## Crystals that contain nitrogen and their mean nearest-neighbour distance and density

Below you'll find 9 crystals that contain nitrogen with their mean nearest-neighbour distance and density. These are calculated values. The method was PBE, run in CP2K 2026.2. Mean atomic mass needs no calculation here. The formula alone gives it.

```
crystal          mean nearest-neighbour distance (Å)  mean atomic mass (u)  density (g/cm³)
HfSi2N4 (Cc)                                    1.77                  41.5            6.385
CaNiBN (P4/nmm)                                 1.85                  30.9            4.289
ZnGeN2 (Pna2_1)                                 1.93                  41.5            5.803
ScAl2N3 (I-4m2)                                 1.95                  23.5            3.279
InAlN2 (Pmc2_1)                                 1.98                  42.5            5.342
AlGaAsN (I-4m2)                                 2.12                  46.4            4.626
In5BP3N3 (Cm)                                   2.13                  60.0            5.246
Ta4WMoC2N4 (Cm)                                 2.21                  90.3           13.977
Y2ScAsN4 (Pmm2)                                 2.22                  44.2            4.685
```

- Crystals with a higher mean atomic mass mostly have a larger mean nearest-neighbour distance as well. It is a tendency, not a strict rule.
- HfSi2N4 is one case that doesn't fit. Its mean atomic mass of 41.5 u is higher than the 23.5 u of ScAl2N3. Its mean nearest-neighbour distance of 1.77 Å is smaller than the 1.95 Å of ScAl2N3.
- Y2ScAsN4 has the largest mean nearest-neighbour distance in the table, at 2.22 Å. HfSi2N4 has the smallest, at 1.77 Å.

PBE usually gives volumes slightly larger than measured. So its densities are slightly too low.